## Table of band gaps for crystals of space group Fm-3m

Here we look at 14 crystals of space group Fm-3m. Their band gaps were calculated with r2SCAN+D3(BJ) in GPAW 26.7.0 and are given in the table. The calculations start from structures that had already been relaxed with PBEsol. Unlike the other columns, the mean atomic mass is not calculated here but taken from the formula.

| crystal | band gap (eV) | mean atomic mass (u) |
|---|---|---|
| Li3Cd | 0.000 | 33 |
| Li3Au | 0.000 | 54 |
| K2NaGaCl6 | 3.448 | 38 |
| Li3Sb | 1.117 | 36 |
| Ba2LiBrO6 | 1.113 | 46 |
| Cs2InAgCl6 | 1.438 | 70 |
| K2InAgCl6 | 1.408 | 51 |
| K2GaCuCl6 | 0.000 | 42 |
| K2GaAgCl6 | 1.183 | 47 |
| Ba2NaBrO6 | 1.401 | 47 |
| K2GaAuCl6 | 0.000 | 56 |
| KBa2BrO6 | 2.183 | 49 |
| Li3Bi | 0.781 | 57 |
| K2GaInCl6 | 1.045 | 48 |

We see no clear link between the band gap and the mean atomic mass among these crystals. The series K2GaCuCl6 0.000 eV, K2GaAgCl6 1.183 eV, K2GaAuCl6 0.000 eV swaps one element for the next one down its group, and the band gap goes up at some steps and down at others.